### Data on point defects in crystals that contain ruthenium: maximum shift of a host atom, defect formation energy and outward shift of the neighbours

Each of the 6 point defects in crystals that contain ruthenium below appears with its maximum shift of a host atom, defect formation energy and outward shift of the neighbours, computed with PBEsol in VASP.

| crystal | crystal structure | defect | max. shift of a host atom (Å) | defect formation energy (eV) | mean outward shift of neighbours (Å) |
|---|---|---|---|---|---|
| Ba3ZnRu2O9 | P-3m1 | O vacancy (next to 2 Ru), cell of 29 atoms | 0.133 | 3.8 | 0.1 |
| Al4CuRu | P4/mmm | Ru-on-Cu antisite, cell of 24 atoms | 0.112 | -1.5 | 0.0 |
| TiNbRu2 | Heusler | Ti-on-Nb antisite, cell of 32 atoms | 0.024 | -1.3 | 0.0 |
| Al4CoNiRu2 | R-3m | Co vacancy, cell of 31 atoms | 0.038 | 1.8 | 0.0 |
| FeRu2Sn | Heusler | Ru vacancy, cell of 31 atoms | 0.161 | 0.5 | -0.1 |
| TiRuTe | half-Heusler | Ru-on-Te antisite, cell of 24 atoms | 0.105 | 4.1 | -0.1 |

Sorting the entries by maximum shift of a host atom gives no recognizable pattern in the outward shift of the neighbours. The maximum shift of a host atom ranges from 0.024 Å for the Ti-on-Nb antisite in TiNbRu2 to 0.161 Å for the Ru vacancy in FeRu2Sn.